Survey of bulk modulus, mean nearest-neighbour distance and Young's modulus across crystals of three elements

Calculations with r2SCAN+D3(BJ)-ATM in the unnamed plane-wave code give the bulk modulus, mean nearest-neighbour distance and Young's modulus of 9 crystals of three elements. The table collects the results.

```
crystal  structure  bulk modulus (GPa)  mean nearest-neighbour distance (Å)  Young's modulus (GPa)
Zr2CN       P4/mmm               252.8                                 2.32                    444
HfSi3O8       P2/m               290.0                                 1.81                    444
SnSiO4        Cmmm               263.5                                 1.83                    361
ScInO3         R3c               185.1                                 2.07                    202
AlIn2N3         Cm               163.2                                 2.00                    193
WSeS         P-6m2                53.7                                 2.47                     94
In4SbN3      P-43m                98.9                                 2.29                     78
ZnCdSe2      P-4m2                59.9                                 2.50                     56
ZnCdSe2        R3m                58.6                                 2.49                     55
```

- On the whole, the bulk modulus is lower where the mean nearest-neighbour distance is larger. This is a tendency, not a law.
- Compare Zr2CN and AlIn2N3. The mean nearest-neighbour distance of Zr2CN is larger, at 2.32 Å against 2.00 Å. Yet its bulk modulus is higher: 252.8 GPa against 163.2 GPa.
- ZnCdSe2 (P-4m2) and WSeS also run against the tendency. With 2.50 Å, the mean nearest-neighbour distance of ZnCdSe2 (P-4m2) is larger than the 2.47 Å of WSeS. The bulk modulus of ZnCdSe2 (P-4m2), at 59.9 GPa, is higher than that of WSeS, at 53.7 GPa.
- Among these crystals, the mean nearest-neighbour distance of ZnCdSe2 (P-4m2) is largest, namely 2.50 Å. That of HfSi3O8 is smallest, namely 1.81 Å.